Computed minimum direct gaps for crystals of two elements

Below are 9 crystals of two elements with their minimum direct gaps. The values come from calculations with QSGW, run in VASP. The structures were not relaxed with the method used here. They were relaxed with r2SCAN+rVV10 first. The mean atomic mass needs no calculation. The formula alone fixes it.

```
crystal,structure,minimum direct gap (eV),mean atomic mass (u)
SnC,P6_3/mmc,0.522,65
PbS2,P6_3mc,1.123,90
TiS2,P6_3mc,1.369,37
GeSe,Pnma,1.452,76
PtS2,P6_3mc,1.981,86
ZrS2,P6_3mc,2.910,52
BN,P-6m2,7.308,12
BN,P6_3/mmc,7.371,12
BN,zinc blende,11.967,12
```

The minimum direct gap and the mean atomic mass tend to run opposite. A larger minimum direct gap usually comes with a lower mean atomic mass. Not every pair fits. For PtS2 the minimum direct gap is 1.981 eV, for SnC it is 0.522 eV, so PtS2 has the larger minimum direct gap. Its mean atomic mass, 86 u, is still higher than that of SnC, 65 u. Of these crystals, 3 contain boron. Their mean minimum direct gap is 8.882 eV, against 1.560 eV for the others.